Calculations with PBEsol in the unnamed plane-wave code give the formation energy, shear modulus and bulk modulus of the 15 crystals of three elements listed below.

```
crystal    structure  formation energy (eV/atom)  shear modulus (GPa)  bulk modulus (GPa)
Sc3InO6           R3                      −3.098                   77              181.41
Sc5AlN6         C2/m                      −1.894                  162              216.71
Ba2MgS3        P-3m1                      −1.831                   23               52.77
Sc5GaN6        P-3m1                      −1.740                  138              214.89
Sc3Al2N5        C2/m                      −1.691                  159              223.57
Nb5CN4          I4/m                      −1.085                  151              326.17
ZrSi5N8         R-3m                      −0.980                  182              259.87
ScInTe2         R-3m                      −0.839                   25               37.82
HfTa3C4       I4/mmm                      −0.783                  223              321.77
Ca2In3As3       P4mm                      −0.464                   21               44.00
TiMoC          I-4m2                      −0.451                  103              211.58
Cd2SbCl          R3m                      −0.260                    4               28.45
Ni3Sn2Sb      P6/mmm                      −0.227                   55              127.84
Tl2TeS4         I4/m                      −0.069                   10               16.86
TaW3C4         Pm-3m                      −0.030                  171              380.18
```

TaW3C4 has the highest bulk modulus in the table, 380.18 GPa, and Tl2TeS4 has the lowest, at 16.86 GPa. In general, the bulk modulus is higher where the shear modulus is higher, though not in every case. Sc5AlN6 and Nb5CN4 go against the tendency. With 162 GPa against 151 GPa, the shear modulus of Sc5AlN6 is higher, while its bulk modulus, 216.71 GPa, is lower than that of Nb5CN4, 326.17 GPa. The trend also fails for HfTa3C4 relative to TaW3C4. Although its shear modulus is higher (223 GPa versus 171 GPa), HfTa3C4 has a bulk modulus of 321.77 GPa, which is lower than the 380.18 GPa of TaW3C4.